What follows is a table of defect formation energy, maximum shift of a host atom and maximum gap near the Fermi level for 10 point defects in crystals that contain silicon, computed with PBE in GPAW.

| crystal | crystal structure | defect | defect formation energy (eV) | max. shift of a host atom (Å) | max. gap near the Fermi level (eV) |
|---|---|---|---|---|---|
| Si5Sn3 | P-43m | Li interstitial, cell of 33 atoms | 0.122 | 0.040 | 0.331 |
| Si7Ge | P-43m | Ge interstitial, cell of 33 atoms | 3.776 | 0.145 | 0.413 |
| SiGe | Imm2 | Li interstitial, −1.2% biaxial strain in the (110) plane, cell of 33 atoms | 0.455 | 0.087 | 0.449 |
| Si2Ge | I-4m2 | Ge-on-Si antisite (next to 4 Si), cell of 30 atoms | -0.019 | 0.045 | 0.584 |
| Si11Ge | C2 | Li interstitial, cell of 37 atoms | 0.309 | 0.088 | 0.590 |
| SiC | P3m1 | C vacancy (site 3 of 5), cell of 39 atoms | 3.536 | 0.113 | 0.697 |
| SiGe5N8 | Pm | N vacancy (site 1 of 8), cell of 27 atoms | 3.111 | 0.332 | 0.949 |
| Si3Ge3N8 | R-3m | Ge-on-Si antisite (6-fold site), cell of 28 atoms | 2.331 | 0.068 | 1.714 |
| Li4SiGeS6 | Cm | Li vacancy (site 1 of 2), cell of 35 atoms | 3.654 | 0.169 | 2.152 |
| SiS2 | I-42d | Si vacancy, cell of 29 atoms | 4.127 | 0.889 | 2.221 |

By and large, the maximum shift of a host atom is larger for crystals whose defect formation energy is higher. Compare the Ge interstitial in Si7Ge with the N vacancy in SiGe5N8: the Ge interstitial in Si7Ge has the higher defect formation energy, 3.776 eV against 3.111 eV, while its maximum shift of a host atom of 0.145 Å is smaller than the 0.332 Å of the N vacancy in SiGe5N8.

One more exception concerns the Ge-on-Si antisite in Si3Ge3N8 and the Li interstitial in Si11Ge. The defect formation energy is 2.331 eV for the Ge-on-Si antisite in Si3Ge3N8 and 0.309 eV for the Li interstitial in Si11Ge, so the defect formation energy of the Ge-on-Si antisite in Si3Ge3N8 is higher. Even so, the Ge-on-Si antisite in Si3Ge3N8 ends up with a maximum shift of a host atom of 0.068 Å, which is smaller than the 0.088 Å of the Li interstitial in Si11Ge. The Si vacancy in SiS2 has the largest maximum shift of a host atom here (0.889 Å), and the Li interstitial in Si5Sn3 the smallest (0.040 Å). Defect energies are for the neutral state, taking the pure elements as the source and sink of atoms.